## Table of density of states near the Fermi level and maximum atomic spin moment, point defects in crystals that contain cobalt

The table holds calculated density of states near the Fermi level and maximum atomic spin moment of 12 point defects in crystals that contain cobalt. Method: PBEsol. Program: VASP.

```
crystal      crystal structure                                             defect  DOS within 0.4 eV of the Fermi level (states/eV per atom)  max. spin moment of an atom (μB)
TiCo2              cubic Laves                         Mo-doped, cell of 24 atoms                                                        1.4                               0.1
CoNi                    P4/mmm                                           12.5% Fe                                                        1.2                               2.5
MnFe6Co                   Amm2  Co-on-Fe antisite (site 4 of 4), cell of 32 atoms                                                        1.0                               2.3
Fe2Co3Ni2Pt               Pmmm                                           12.5% Mn                                                        1.0                               3.1
Fe3CoNiPt                 P4mm                                           16.7% Al                                                        0.9                               2.8
Fe3CoNi8                  Pmmm                                           6.25% Al                                                        0.9                               2.8
CoMo15                   Pm-3m         Mo vacancy (site 1 of 4), cell of 31 atoms                                                        0.8                               1.1
MnFe2Co                   P4mm                                             25% Ti                                                        0.8                               2.6
FeCoNiPt                  Pmmm                                             25% Cu                                                        0.8                               2.9
MnAlCo2                Heusler                                           6.25% Ni                                                        0.6                               2.7
La2MgCoO6                  R-3                         Ir-doped, cell of 40 atoms                                                        0.4                               1.1
Al4CoCu2Ir                Cmm2  Co-on-Al antisite (site 2 of 3), cell of 32 atoms                                                        0.3                               1.8
```

In this table, the density of states near the Fermi level does not follow the maximum atomic spin moment in any clear way. The crystals that contain iron number 6. Their maximum atomic spin moment is 2.8 μB on average, against 1.6 μB for the others.